**Table of elastic constant C33, volume per atom and elastic constant C11 for crystals that contain oxygen**

For 14 crystals that contain oxygen, the elastic constant C33, volume per atom and elastic constant C11 were calculated with MACE-MPA-0 using MACE. The values are given below. The mean atomic mass in the table is not a result of the calculations but follows directly from the formula.

\begin{tabular}{lrrrrr}
\hline
crystal & structure & C33 (GPa) & mean atomic mass (u) & volume per atom (Å³) & C11 (GPa) \\
\hline
LaInCu2Te2O2 & P4mm & 68.60 & 83.50 & 19.698 & 106 \\
LaScFeBiO6 & R3 & 112.15 & 54.47 & 13.356 & 240 \\
HfAl2PbO6 & P4/mmm & 254.27 & 53.56 & 10.537 & 287 \\
CdGeCO & P3m1 & 199.69 & 53.26 & 15.162 & 74 \\
Ga2Cd3O6 & R3m & 239.80 & 52.06 & 13.791 & 138 \\
Sr2LaRuO6 & R-3 & 160.00 & 51.12 & 15.121 & 198 \\
Zr2HfNbO8 & I-42m & 345.41 & 48.49 & 11.452 & 385 \\
YGaIn2O6 & P-6m2 & 214.15 & 48.43 & 13.642 & 220 \\
InCuGeSnO6 & R3 & 132.28 & 46.57 & 11.899 & 265 \\
LaTi2AgO6 & P4/mmm & 310.89 & 43.85 & 12.064 & 320 \\
CdCu7O8 & P3m1 & 157.29 & 42.83 & 12.144 & 145 \\
GaCuSiSnO6 & R3 & 220.77 & 37.61 & 10.637 & 334 \\
LaTiAl2O6 & P-3m1 & 241.99 & 33.67 & 11.667 & 184 \\
SrZrAl2O6 & P-3m1 & 286.30 & 32.88 & 12.412 & 174 \\
\hline
\end{tabular}

Of all entries, Zr2HfNbO8 has the highest elastic constant C11, at 385 GPa, while CdGeCO has the lowest elastic constant C11, at 74 GPa. A larger volume per atom mostly goes together with a lower elastic constant C11 in this table. A counterexample is given by LaScFeBiO6 and LaTiAl2O6. Although LaScFeBiO6 has the larger volume per atom (13.356 Å³ against 11.667 Å³), a higher elastic constant C11 is obtained for it (240 GPa against 184 GPa). Averaged over the 3 crystals that contain cadmium, the elastic constant C11 comes to 119 GPa, while the other crystals give a mean of 247 GPa. Zr2HfNbO8 and LaTiAl2O6 have almost the same volume per atom (11.452 Å³ and 11.667 Å³), but clearly differ in elastic constant C11 (385 GPa and 184 GPa).